I ran MS1 calculations in VASP for 7 crystals that contain scandium, and the table gives the volume per atom and minimum direct gap that came out of them. The column for mean atomic mass needs no calculation. It follows from the formula of each crystal.

| crystal | structure | volume per atom (Å³) | mean atomic mass (u) | minimum direct gap (eV) |
|---|---|---|---|---|
| Sc3AlN4 | Cmmm | 10.8 | 27.2 | 0.77 |
| Sc3GaN4 | Cmmm | 11.2 | 32.6 | 1.04 |
| Sc3AlInN5 | R3m | 11.2 | 34.7 | 2.12 |
| Sc3GaInN5 | R3m | 11.4 | 38.9 | 2.20 |
| Sc3InN4 | Cmmm | 11.9 | 38.2 | 1.29 |
| YSc3InN5 | R3m | 12.4 | 40.9 | 1.76 |
| Sc2Ge2O7 | C2/m | 12.7 | 31.6 | 4.98 |

I find the largest volume per atom for Sc2Ge2O7, 12.7 Å³, and the smallest for Sc3AlN4, 10.8 Å³. Crystals with a larger minimum direct gap mostly have a larger volume per atom as well.

The tendency does not hold for Sc3AlInN5 and Sc3InN4. The minimum direct gap of Sc3AlInN5 is 2.12 eV and that of Sc3InN4 is 1.29 eV, but the volume per atom of Sc3AlInN5, 11.2 Å³, is smaller than the 11.9 Å³ of Sc3InN4. The same kind of exception occurs with Sc3GaInN5 and YSc3InN5. Although Sc3GaInN5 has a larger minimum direct gap (2.20 eV, versus 1.76 eV for YSc3InN5), its volume per atom is smaller, namely 11.4 Å³ versus 12.4 Å³. The series Sc3AlN4 10.8 Å³, Sc3GaN4 11.2 Å³, Sc3InN4 11.9 Å³ differs in a single element, taken from successive rows of one group, and the volume per atom grows from each member to the next.

Calculations of this kind do not show whether all of these crystals can be made, and some of them exist only on paper.